Minimum direct gaps of crystals of space group P-3m1 that contain sulfur: calculated values

The minimum direct gaps of 10 crystals of space group P-3m1 that contain sulfur are given below. These values come from calculations with LDA in FLEUR MaX-R8.1. All crystal structures had been optimized with PBEsol before the calculations. The calculations do not produce the mean atomic mass. That value is fixed by the composition of each crystal.

| crystal | mean atomic mass (u) | minimum direct gap (eV) |
|---|---|---|
| Mg2ZnS3 | 35.0 | 1.98 |
| Y2SO2 | 48.4 | 3.18 |
| Zr2SN2 | 48.5 | 1.55 |
| BaNa2S2 | 49.5 | 2.82 |
| K2BaS2 | 55.9 | 2.68 |
| La2SO2 | 68.4 | 3.05 |
| Hf2SN2 | 83.4 | 1.85 |
| BaAg2S2 | 83.4 | 0.77 |
| Pb3SeS2 | 127.4 | 0.16 |
| Pb3Te2S | 151.5 | 0.50 |

The largest minimum direct gap in the table belongs to Y2SO2, at 3.18 eV. The smallest belongs to Pb3SeS2, at 0.16 eV. Compare any two crystals in the table. In most cases, the one with the higher mean atomic mass has the smaller minimum direct gap. La2SO2 and Mg2ZnS3 run against this tendency. Although La2SO2 has the higher mean atomic mass (68.4 u, compared with 35.0 u for Mg2ZnS3), its minimum direct gap of 3.05 eV is larger than the 1.98 eV of Mg2ZnS3. Two crystals can match in the mean atomic mass and still differ in the minimum direct gap. For Y2SO2 and Zr2SN2 the mean atomic masses are 48.4 u and 48.5 u. The minimum direct gaps are 3.18 eV and 1.55 eV.